The following table summarises the bulk modulus and heat capacity at 300 K obtained so far for 11 crystals that contain sulfur. Every value comes from a calculation with PBEsol, run in VASP 6.6.1.

```
crystal	structure	bulk modulus (GPa)	isobaric heat capacity at 300 K (J/(K·mol of atoms))
Cd2HgTeS2	P3m1	52	23.8
MgZn2S3	P3m1	71	22.4
Cd2TeS	Cm	49	23.9
HfS2	P2_1/c	76	22.6
La4SeSO4	C2/m	104	22.5
Cd4Te3S	Cm	45	24.2
Cs2KLa3S6	C2/m	40	24.3
Hf2SiGeS2	P-4m2	144	22.7
CsYS2	R-3m	46	24.0
Sc2SeS	P4/mmm	100	24.1
Cd2HgS3	Imm2	61	23.3
```

Of all the entries, Hf2SiGeS2 shows the highest bulk modulus, namely 144 GPa, and Cs2KLa3S6 the lowest, namely 40 GPa. On the whole, crystals with a higher bulk modulus tend to have a lower heat capacity at 300 K, although the trend is not without exceptions. Against this trend, Hf2SiGeS2 combines a higher bulk modulus than MgZn2S3 (144 GPa versus 71 GPa) with a heat capacity at 300 K that is higher (22.7 J/(K·mol of atoms) versus 22.4 J/(K·mol of atoms)). On average, the bulk modulus is 49 GPa among the 3 crystals that contain tellurium, compared with 80 GPa among the rest of the table. Not all of the crystals considered here are necessarily accessible in practice, as calculations of this kind cannot show that, and some exist only on paper.